Computed volume per atom and width of the top valence band in crystals with the zinc-blende structure

We calculated the volume per atom and width of the top valence band of 12 crystals with the zinc-blende structure with PBE in the unnamed plane-wave code and give the results in the table.

\begin{tabular}{lrr}
\hline
crystal & volume per atom (Å³) & top valence band width (eV) \\
\hline
KCl & 44.13 & 0.0 \\
CsI & 83.51 & 0.1 \\
BaS & 43.53 & 0.7 \\
YP & 31.10 & 0.8 \\
CuCl & 19.94 & 1.1 \\
CdTe & 36.24 & 1.9 \\
AlSb & 30.16 & 2.6 \\
ZnS & 20.16 & 2.6 \\
BeS & 14.49 & 3.3 \\
GaN & 11.76 & 3.5 \\
BiB & 21.07 & 4.0 \\
BN & 5.95 & 6.5 \\
\hline
\end{tabular}

Of the crystals in the table, CsI has the largest volume per atom, 83.51 Å³, and BN the smallest, 5.95 Å³. Sorting by width of the top valence band roughly sorts by volume per atom as well, but in the opposite direction. AlSb and CuCl go the other way. Although the width of the top valence band of AlSb is larger (2.6 eV versus 1.1 eV), its volume per atom of 30.16 Å³ is larger than the 19.94 Å³ found for CuCl.